The table covers 6 crystals of space group R-3m that contain oxygen. Their band gap and minimum optical phonon frequency were not measured but calculated, using PBEsol as implemented in GPAW 26.7.0.

| crystal | band gap (eV) | min. optical phonon at Γ (cm⁻¹) |
|---|---|---|
| NaCrO2 | 1.19 | 188.5 |
| LaAgO2 | 2.96 | 87.0 |
| LaAuO2 | 2.50 | 81.3 |
| InCu3O2 | 0.00 | 73.9 |
| HgPbO2 | 1.02 | 37.6 |
| Ni3Pb2O2 | 0.00 | -45.5 |

Where the band gap was larger, the minimum optical phonon frequency was mostly higher too. LaAgO2 and NaCrO2 did not fit this. The band gap of LaAgO2 was larger (2.96 eV against 1.19 eV), but its minimum optical phonon frequency, 87.0 cm⁻¹, was lower than the 188.5 cm⁻¹ of NaCrO2. In the phonon table, imaginary frequencies were written with a negative sign, and any such entry showed that the structure was unstable in this form.